Films that contain nitrogen: band gap, ionisation energy and electron affinity

Below are band gap, ionisation energy and electron affinity of 16 films that contain nitrogen. All values were calculated with PW91 in GPAW. Geometries come from an earlier relaxation with PBEsol.

| crystal | crystal structure | film | band gap (eV) | ionisation energy (eV) | electron affinity (eV) |
|---|---|---|---|---|---|
| In2PN(110) | – | 8 Å, N at the surface | 0.21 | 4.865 | 4.652 |
| Sc5Al3In2N10(11-20) | – | 8 Å, In at the surface | 0.28 | 3.683 | 3.406 |
| Sc2AlIn2N5(100) | – | 9 Å, Al at the surface | 0.29 | 4.652 | 4.367 |
| BN(110) | zinc blende | 3.8 Å | 0.53 | 6.291 | 5.762 |
| AlIn5N6(10-10) | P31m | 10.4 Å | 0.66 | 5.392 | 4.728 |
| Ga2PN(11-20) | P3m1 | 5.3 Å | 1.07 | 5.444 | 4.370 |
| InN(11-20) | wurtzite | 3.5 Å | 1.25 | 5.552 | 4.305 |
| ScAlGaN3(110) | I4mm | 4.3 Å | 1.28 | 4.232 | 2.950 |
| Ga2InN3(100) | Cmc2_1 | 9.9 Å | 1.32 | 6.191 | 4.867 |
| Ga5InN6(10-10) | P31m | 14.6 Å | 1.57 | 6.060 | 4.495 |
| ScGaN2(11-20) | P3m1 | 10.1 Å | 1.95 | 4.426 | 2.473 |
| Si3N4(0001) | P6_3/m | 7.3 Å | 1.96 | 5.829 | 3.865 |
| Ga3As2N(100) | Imm2 | 3.7 Å | 2.03 | 5.372 | 3.342 |
| TaNO(100) | C2/m | 18.6 Å | 2.21 | 6.876 | 4.668 |
| AlBN2(11-20) | P3m1 | 5.7 Å | 2.36 | 5.116 | 2.752 |
| MgZnNF(11-20) | P-6m2 | 3.5 Å | 2.48 | 5.246 | 2.762 |

The ionisation energy of TaNO(100), 6.876 eV, is the highest in the table. That of Sc5Al3In2N10(11-20), 3.683 eV, is the lowest. On the whole, ionisation energy follows electron affinity: the larger the electron affinity, the higher the ionisation energy, with exceptions. In2PN(110) and Si3N4(0001) go against this: In2PN(110) has the larger electron affinity (4.652 eV against 3.865 eV) but the lower ionisation energy (4.865 eV against 5.829 eV).